## Computed linear thermal expansion coefficient at 300 K and entropy at 298 K for crystals of space group Pm-3m

For this table we took 11 crystals of space group Pm-3m and ran PBEsol calculations in VASP to get their linear thermal expansion coefficient at 300 K and entropy at 298 K. We did not compute the mean atomic mass. We just read it off the chemical formula.

```
crystal   linear thermal expansion at 300 K (×10⁻⁶/K)  mean atomic mass (u)  entropy at 298 K (J/(K·mol of atoms))
Sc3HfN4                                             7                  46.2                                     16
Ti3CdC                                              7                  53.6                                     25
Mg8Si3Ge                                           14                  29.3                                     27
Ca4SeS3                                            14                  41.9                                     30
SrCa3Se4                                           15                  65.5                                     37
Ca4TeSe3                                           16                  65.6                                     37
Rb3KF4                                             35                  46.4                                     39
La3YSe4                                            12                 102.7                                     40
YPb3S4                                             19                 104.8                                     43
CsK3I4                                             43                  94.7                                     58
Cs3RbI4                                            40                 124.0                                     63
```

We saw entropy at 298 K follow linear thermal expansion coefficient at 300 K in the main, so that a larger linear thermal expansion coefficient at 300 K usually went with a higher entropy at 298 K. Take SrCa3Se4 and La3YSe4. SrCa3Se4 had a larger linear thermal expansion coefficient at 300 K (15 ×10⁻⁶/K vs. 12 ×10⁻⁶/K) but a lower entropy at 298 K (37 J/(K·mol of atoms) vs. 40 J/(K·mol of atoms)), which went against the trend.